**Calculated mean nearest-neighbour distance, work function and surface energy of films with (10-10) faces**

Below you will find 18 films with (10-10) faces, each with its mean nearest-neighbour distance, work function and surface energy. These numbers were calculated, not measured: the method is PBE, and the program is the unnamed code.

| crystal | crystal structure | film | mean nearest-neighbour distance (Å) | work function (eV) | surface energy (J/m²) |
|---|---|---|---|---|---|
| LaCuO2(10-10) | R-3m | 7.8 Å | 1.9087 | 3.75 | 1.5 |
| ScNbInC(10-10) | P6_3mc | 11.3 Å | 2.3967 | 3.36 | 2.0 |
| Mn3CdTe4(10-10) | P-3m1 | 11.0 Å | 2.8317 | 4.71 | 0.3 |
| PdTe2(10-10) | CdI2 type | 10.6 Å | 2.6763 | 4.83 | 0.3 |
| TiNbAl2Ru4(10-10) | R-3m | 3.8 Å | 2.4667 | 4.23 | 2.6 |
| MoP(10-10) | NiAs type | 14.0 Å | 2.4111 | 4.77 | 1.4 |
| Zr3Te2S(10-10) | R32 | 3.7 Å | 2.7083 | 4.10 | 0.8 |
| BaCu(10-10) | P6_3/mmc | 11.6 Å | 2.8575 | 2.66 | 0.6 |
| MgIn5(10-10) | P-62m | 10.1 Å | 3.2298 | 3.95 | 0.4 |
| TiAgGe(10-10) | P-62m | 11.7 Å | 2.6086 | 3.85 | 1.3 |
| AuSn(10-10) | NiAs type | 3.8 Å | 2.7936 | 4.30 | 0.4 |
| HfW5N6(10-10) | P-31m | 13.0 Å | 2.1422 | 4.21 | 2.3 |
| WC(10-10) | wurtzite | 10.8 Å | 2.0025 | 4.35 | 1.7 |
| Ru(10-10) | hcp | 7.0 Å | 2.6239 | 4.80 | 3.0 |
| NbC(10-10) | NiAs type | 10.8 Å | 2.1956 | 3.54 | 2.5 |
| VMoN2(10-10) | P6_3/mmc | 9.7 Å | 2.0585 | 4.59 | 2.5 |
| LiZrTa(10-10) | P6_3/mmc | 12.4 Å | 2.7141 | 3.32 | 1.3 |
| TaNb5N6(10-10) | P-62m | 13.3 Å | 2.1842 | 4.05 | 2.8 |

In this table, the work function and the mean nearest-neighbour distance are not related in any clear way. A similar work function does not mean a similar mean nearest-neighbour distance: AuSn(10-10) and WC(10-10) have 4.30 eV and 4.35 eV, but 2.7936 Å and 2.0025 Å.